Calculated outward shift of the neighbours and maximum shift of a host atom for point defects in crystals that contain chlorine

Below are outward shift of the neighbours and maximum shift of a host atom of 13 point defects in crystals that contain chlorine. We calculated them with MACE at the MACE-MPA-0+D3(BJ) level.

| crystal | crystal structure | defect | mean outward shift of neighbours (Å) | max. shift of a host atom (Å) |
|---|---|---|---|---|
| CsMgCl3 | P6_3/mmc | Cs vacancy, cell of 29 atoms | 0.0 | 0.067 |
| ZrNCl | R-3m | Cl vacancy, cell of 23 atoms | 0.0 | 0.081 |
| Li6MgCl8 | Fm-3m | Cl vacancy (5-fold site), cell of 29 atoms | 0.2 | 0.181 |
| Ba2BiSbCl2O4 | Amm2 | Bi-on-Ba antisite (site 2 of 2), cell of 30 atoms | -0.2 | 0.196 |
| Zr2TiSnN4Cl4 | Fmm2 | Ti-on-Zr antisite, cell of 36 atoms | -0.1 | 0.214 |
| HfTiN2Cl2 | Pmm2 | Cl vacancy (next to 2 Ti), cell of 23 atoms | 0.1 | 0.220 |
| Cs2Rb2BrCl3 | Pmm2 | Cs vacancy (site 2 of 2), +0.8% biaxial strain in the (100) plane, cell of 31 atoms | 0.0 | 0.221 |
| RbNiCl3 | P6_3/mmc | Ni vacancy, cell of 29 atoms | 0.2 | 0.252 |
| CdCl2 | R-3m | Cl vacancy, cell of 47 atoms | 0.3 | 0.262 |
| Na2CdCl4 | Pbam | Na vacancy, cell of 27 atoms | 0.1 | 0.278 |
| Rb2ZnNiCl6 | P-3m1 | Cl vacancy, cell of 29 atoms | 0.2 | 0.304 |
| HfNCl | Pmmn | Cl-on-N antisite, cell of 24 atoms | 0.2 | 0.403 |
| ZrI2Cl2 | P2/c | I vacancy, cell of 29 atoms | 0.6 | 0.670 |

The largest maximum shift of a host atom in the table belongs to the I vacancy in ZrI2Cl2, at 0.670 Å. The smallest belongs to the Cs vacancy in CsMgCl3, at 0.067 Å. On the whole, the maximum shift of a host atom is larger in crystals whose outward shift of the neighbours is larger.

The Cl vacancy in Li6MgCl8 breaks the pattern when set beside the Cs vacancy in Cs2Rb2BrCl3. Its outward shift of the neighbours is larger (0.2 Å against 0.0 Å). Its maximum shift of a host atom, however, is smaller (0.181 Å against 0.221 Å). The comparison of the Cs vacancy in CsMgCl3 with the Bi-on-Ba antisite in Ba2BiSbCl2O4 gives one more exception. Here the Cs vacancy in CsMgCl3 has the larger outward shift of the neighbours of the two, at 0.0 Å compared with -0.2 Å. But the Cs vacancy in CsMgCl3 has a smaller maximum shift of a host atom, at 0.067 Å compared with 0.196 Å for the Bi-on-Ba antisite in Ba2BiSbCl2O4.